# Properties of crystals that contain oxygen: band gaps

The table lists the band gaps of 7 crystals that contain oxygen, as calculated with vdW-DF-C09 in SIESTA. Before these calculations, the structures were relaxed with PBEsol. The mean atomic mass is derived from the chemical formula rather than from the calculations.

| crystal | structure | mean atomic mass (u) | band gap (eV) |
|---|---|---|---|
| MnBiO3 | R3c | 62.4 | 0.00 |
| FeRuSb2O6 | R3 | 49.6 | 0.00 |
| La2TiNiO6 | Fm-3m | 48.0 | 0.74 |
| KLaZrNbO6 | F-43m | 45.8 | 0.00 |
| SiGe2SnO8 | P-1 | 35.0 | 1.59 |
| TiCoCuO4 | Imma | 33.5 | 0.43 |
| Sc2O3 | R-3c | 27.6 | 4.20 |

Where the band gap is larger, the mean atomic mass is usually lower. An exception is seen for La2TiNiO6 and KLaZrNbO6: La2TiNiO6 has the larger band gap of the two (0.74 eV against 0.00 eV), yet its mean atomic mass is higher (48.0 u against 45.8 u).